### Maximum zone-centre phonon frequency without LO shift and band gap for a set of crystals of space group I-4m2 that contain tin

For 11 crystals of space group I-4m2 that contain tin, we calculated the maximum zone-centre phonon frequency without LO shift and band gap with PBEsol in VASP 6.6.1, and the results are collected in the table below.

| crystal | max. phonon at Γ, no LO shift (cm⁻¹) | band gap (eV) |
|---|---|---|
| GeSn | 238.0 | 0.00 |
| CdSn4S5 | 263.8 | 0.00 |
| Si3GeSn2 | 366.8 | 0.20 |
| Si3Ge5Sn2 | 378.8 | 0.00 |
| Si4Ge5Sn | 393.9 | 0.15 |
| Si9Sn | 491.3 | 0.16 |
| ZrSnO4 | 694.2 | 3.24 |
| TiSnO4 | 760.9 | 2.37 |
| Si2SnC3 | 793.3 | 1.04 |
| TiSiSn2O8 | 917.5 | 2.14 |
| Si2GeSnO8 | 1046.4 | 1.63 |

Averaged over the 4 crystals that contain oxygen, the band gap is 2.35 eV. The remaining ones average 0.22 eV. Crystals with a higher maximum zone-centre phonon frequency without LO shift tend to have a larger band gap as well.

For Si2GeSnO8 and ZrSnO4, the trend does not hold: the maximum zone-centre phonon frequency without LO shift is 1046.4 cm⁻¹ for Si2GeSnO8 and 694.2 cm⁻¹ for ZrSnO4, whereas the band gap is 1.63 eV and 3.24 eV, respectively, so the band gap of Si2GeSnO8 is smaller. Likewise, Si4Ge5Sn shows a higher maximum zone-centre phonon frequency without LO shift than Si3GeSn2 (393.9 cm⁻¹ and 366.8 cm⁻¹, respectively) but a band gap that is smaller (0.15 eV against 0.20 eV).